# Crystals of space group Cm compared by mean nearest-neighbour distance and formation energy

The table below gives the calculated mean nearest-neighbour distance and formation energy of 12 crystals of space group Cm, obtained with PW91 in SIESTA.

```
crystal     mean nearest-neighbour distance (Å)  formation energy (eV/atom)
Si5Ge5Sn2                                  2.49                      0.0972
SiGe5Sn6                                   2.62                      0.0591
In4As3P                                    2.64                     −0.2463
Zr2SiGe3                                   2.68                     −0.5905
Ti3VC2N2                                   2.10                     −1.3633
Zr3Hf3N4                                   2.25                     −1.5596
Zr3Hf2TiN4                                 2.19                     −1.5645
BaPbSO5                                    1.84                     −1.8434
Ba3PbS2O10                                 1.84                     −2.1023
Hf2TiVO8                                   1.90                     −3.1468
Hf2TiNbO8                                  1.95                     −3.1755
BaSrHfTiO6                                 2.17                     −3.3870
```

In most cases a crystal with a larger mean nearest-neighbour distance also has a higher formation energy. Not every pair fits. BaSrHfTiO6 has a mean nearest-neighbour distance of 2.17 Å and BaPbSO5 one of 1.84 Å, yet the formation energy of BaSrHfTiO6 (−3.3870 eV/atom) is lower than that of BaPbSO5 (−1.8434 eV/atom). Zr3Hf2TiN4 and BaSrHfTiO6 have nearly the same mean nearest-neighbour distance (2.19 Å and 2.17 Å) but clearly different formation energies (−1.5645 eV/atom and −3.3870 eV/atom).